For 17 films that contain vanadium I computed work function and density of states near the Fermi level at the r2SCAN level in GPAW. The table gives the values. For the structures, I used those obtained earlier by relaxation with PBEsol.

```json
[
  {"crystal": "HfTa2V2C5(010)", "crystal structure": "Immm", "film": "6.6 Å", "work function (eV)": 3.486, "DOS within 0.2 eV of the Fermi level (states/eV per atom)": 0.309},
  {"crystal": "Ta3V2C5(001)", "crystal structure": "–", "film": "11 Å, V at the surface", "work function (eV)": 4.386, "DOS within 0.2 eV of the Fermi level (states/eV per atom)": 0.435},
  {"crystal": "V3B4(100)", "crystal structure": "Immm", "film": "5.9 Å", "work function (eV)": 4.620, "DOS within 0.2 eV of the Fermi level (states/eV per atom)": 0.467},
  {"crystal": "VWC2(001)", "crystal structure": "–", "film": "8 Å, W at the surface", "work function (eV)": 4.336, "DOS within 0.2 eV of the Fermi level (states/eV per atom)": 0.532},
  {"crystal": "VReSi4(100)", "crystal structure": "–", "film": "8 Å, Si at the surface", "work function (eV)": 4.542, "DOS within 0.2 eV of the Fermi level (states/eV per atom)": 0.554},
  {"crystal": "VReW(001)", "crystal structure": "–", "film": "13 Å, Re at the surface", "work function (eV)": 4.697, "DOS within 0.2 eV of the Fermi level (states/eV per atom)": 0.559},
  {"crystal": "TiVS2(010)", "crystal structure": "–", "film": "12 Å, Ti at the surface", "work function (eV)": 3.010, "DOS within 0.2 eV of the Fermi level (states/eV per atom)": 0.568},
  {"crystal": "VC(001)", "crystal structure": "–", "film": "8 Å, V at the surface", "work function (eV)": 4.176, "DOS within 0.2 eV of the Fermi level (states/eV per atom)": 0.584},
  {"crystal": "NbVC2(11-20)", "crystal structure": "P-6m2", "film": "9.1 Å", "work function (eV)": 3.815, "DOS within 0.2 eV of the Fermi level (states/eV per atom)": 0.591},
  {"crystal": "VReSi2Sn2(100)", "crystal structure": "–", "film": "8 Å, Sn at the surface", "work function (eV)": 4.847, "DOS within 0.2 eV of the Fermi level (states/eV per atom)": 0.603},
  {"crystal": "HfTiV2S4(010)", "crystal structure": "–", "film": "12 Å, Hf at the surface", "work function (eV)": 3.675, "DOS within 0.2 eV of the Fermi level (states/eV per atom)": 0.613},
  {"crystal": "V2AlC(11-20)", "crystal structure": "P6_3/mmc", "film": "7.2 Å", "work function (eV)": 3.805, "DOS within 0.2 eV of the Fermi level (states/eV per atom)": 0.624},
  {"crystal": "VW2(001)", "crystal structure": "–", "film": "13 Å, W at the surface", "work function (eV)": 4.844, "DOS within 0.2 eV of the Fermi level (states/eV per atom)": 0.657},
  {"crystal": "TaVSi4(0001)", "crystal structure": "–", "film": "8 Å, Ta at the surface", "work function (eV)": 3.812, "DOS within 0.2 eV of the Fermi level (states/eV per atom)": 0.675},
  {"crystal": "VCo2NiSi2(010)", "crystal structure": "P2_1/m", "film": "3.5 Å", "work function (eV)": 4.685, "DOS within 0.2 eV of the Fermi level (states/eV per atom)": 0.818},
  {"crystal": "VSi2(0001)", "crystal structure": "P6_222", "film": "10.5 Å", "work function (eV)": 4.143, "DOS within 0.2 eV of the Fermi level (states/eV per atom)": 0.852},
  {"crystal": "Ta3VW(100)", "crystal structure": "–", "film": "7 Å, V at the surface", "work function (eV)": 4.077, "DOS within 0.2 eV of the Fermi level (states/eV per atom)": 1.065}
]
```

I find the largest work function for VReSi2Sn2(100) (4.847 eV) and the smallest for TiVS2(010) (3.010 eV). No clear connection between the density of states near the Fermi level and the work function shows up in these results.

The mean work function is 4.695 eV for the 3 crystals that contain rhenium and 4.062 eV for those that do not. VReSi2Sn2(100) and HfTiV2S4(010) have nearly the same density of states near the Fermi level (0.603 states/eV per atom and 0.613 states/eV per atom), but clearly different work functions: 4.847 eV and 3.675 eV.